### Maximum atomic spin moments of crystals that contain platinum

The table covers 10 crystals that contain platinum. Its columns give the maximum atomic spin moments, as calculated with PBE in CP2K. The crystal structures had been relaxed with PBE+D3(BJ) before these calculations. The mean atomic mass depends only on the formula. The calculations do not affect it.

| crystal | max. spin moment of an atom (μB) | mean atomic mass (u) |
|---|---|---|
| VPtTe4 (P2/m) | 2.1 | 126.1 |
| VPt3Se8 (P-3m1) | 2.1 | 105.7 |
| VPtSe3S (P3m1) | 1.7 | 85.8 |
| VPtTe2Se2 (Pm) | 1.6 | 109.9 |
| VPtS4 (P2/m) | 1.5 | 62.4 |
| VPtS4 (C2/m) | 1.5 | 62.4 |
| VPtSe2S2 (Pm) | 1.3 | 78.0 |
| TiPt2Te5Se (P3m1) | 0.6 | 128.3 |
| PtReMo2S8 (P3m1) | 0.0 | 69.1 |
| TiPt4Te5Se5 (P3m1) | 0.0 | 124.1 |

The mean atomic mass of VPtTe4 and TiPt4Te5Se5 is nearly the same (126.1 u and 124.1 u). Their maximum atomic spin moment values, 2.1 μB and 0.0 μB, are clearly apart. No clear link between the mean atomic mass and the maximum atomic spin moment appears in these data. The 7 crystals that contain vanadium have a mean maximum atomic spin moment of 1.7 μB. The others have a mean of 0.2 μB.